**Properties of films that contain lithium: mean nearest-neighbour distance, band gap and surface energy**

Calculations with PBEsol, performed in VASP 6.6.1, provide the mean nearest-neighbour distance, band gap and surface energy of the 13 films that contain lithium shown below.

| crystal | crystal structure | film | mean nearest-neighbour distance (Å) | band gap (eV) | surface energy (J/m²) |
|---|---|---|---|---|---|
| LiHg(110) | CsCl type | 6.9 Å | 2.798 | 0.0 | 0.627 |
| LiBi2(010) | Cmcm | 15.3 Å | 3.128 | 0.0 | 0.619 |
| LiLaSb2(100) | P4/nmm | 4.3 Å | 2.799 | 0.0 | 0.878 |
| LiTaO3(010) | Cmcm | 11.3 Å | 1.875 | 0.0 | 3.139 |
| LiVO2(11-20) | R-3m | 5.5 Å | 1.889 | 0.0 | 1.296 |
| LiCdO2(11-20) | R-3m | 6.4 Å | 2.001 | 0.0 | 0.990 |
| LiZn(110) | CsCl type | 4.3 Å | 2.612 | 0.0 | 0.645 |
| LiPb(110) | CsCl type | 12.4 Å | 3.027 | 0.0 | 0.528 |
| LiSbTe2(11-20) | R-3m | 8.5 Å | 2.780 | 0.6 | 0.341 |
| LiYS2(11-20) | R-3m | 5.8 Å | 2.562 | 1.2 | 1.099 |
| Li2AlGaO4(010) | C2/m | 4.3 Å | 1.868 | 2.0 | 1.998 |
| LiI(110) | rock salt | 6.3 Å | 2.869 | 3.2 | 0.271 |
| LiAgCl2(11-20) | R3m | 4.0 Å | 2.361 | 3.4 | 0.128 |

At 3.139 J/m², LiTaO3(010) has the highest surface energy in the table, and LiAgCl2(11-20), at 0.128 J/m², has the lowest. Crystals with a larger mean nearest-neighbour distance generally have a lower surface energy. Compared with LiAgCl2(11-20), LiLaSb2(100) has a larger mean nearest-neighbour distance (2.799 Å versus 2.361 Å) but a higher surface energy (0.878 J/m² versus 0.128 J/m²), contrary to the general pattern. The 4 crystals that contain oxygen have a mean surface energy of 1.856 J/m², compared with 0.571 J/m² for the rest. In terms of mean nearest-neighbour distance, LiTaO3(010) (1.875 Å) and LiVO2(11-20) (1.889 Å) are almost indistinguishable. Their surface energy, however, is 3.139 J/m² and 1.296 J/m² respectively.